Results for crystals of two elements: density and volume per atom

Here I collect 18 crystals of two elements together with their density and volume per atom. All values come from my own AM05+U calculations in VASP 6.6.1.

| crystal | structure | density (g/cm³) | volume per atom (Å³) |
|---|---|---|---|
| TiO2 | P3_121 | 2.2 | 20.427 |
| SiO2 | P3_121 | 2.5 | 13.315 |
| ZrO2 | P3_121 | 2.7 | 25.176 |
| Al2O3 | P-4m2 | 3.3 | 10.247 |
| GeO2 | P3_121 | 4.1 | 14.223 |
| TiO2 | P4_2/mnm | 4.1 | 10.789 |
| SiO2 | P4_2/mnm | 4.2 | 7.866 |
| ZnS | R3m | 4.3 | 18.907 |
| BeSe | zinc blende | 4.3 | 17.009 |
| HfO2 | P3_121 | 4.8 | 24.337 |
| Fe3O4 | Fd-3m | 5.3 | 10.406 |
| ZnSe | zinc blende | 5.5 | 21.748 |
| CdSe | zinc blende | 5.6 | 28.544 |
| CuSe | P4_2/mmc | 5.7 | 20.691 |
| CuO | P4_2/mmc | 6.4 | 10.377 |
| SnO2 | P4_2/mnm | 6.8 | 12.245 |
| Gd2O3 | P-4m2 | 7.4 | 16.207 |
| ErGa3 | Cu3Au type | 8.6 | 18.103 |

A plot of volume per atom against density for these crystals would show no clear trend. To get the density, I divide the mean atomic mass (in u) by the volume per atom (in Å³) and multiply by 1.6605, which gives g/cm³. I find no consistent direction in the volume per atom along TiO2 (P3_121) 20.427 Å³, ZrO2 25.176 Å³, HfO2 24.337 Å³, although one element simply moves down its group. Splitting the table into the 4 crystals that contain selenium and the rest, I find mean values of volume per atom of 21.998 Å³ and 15.188 Å³. At one end of the range in volume per atom stands CdSe with 28.544 Å³, at the other SiO2 (P4_2/mnm) with 7.866 Å³.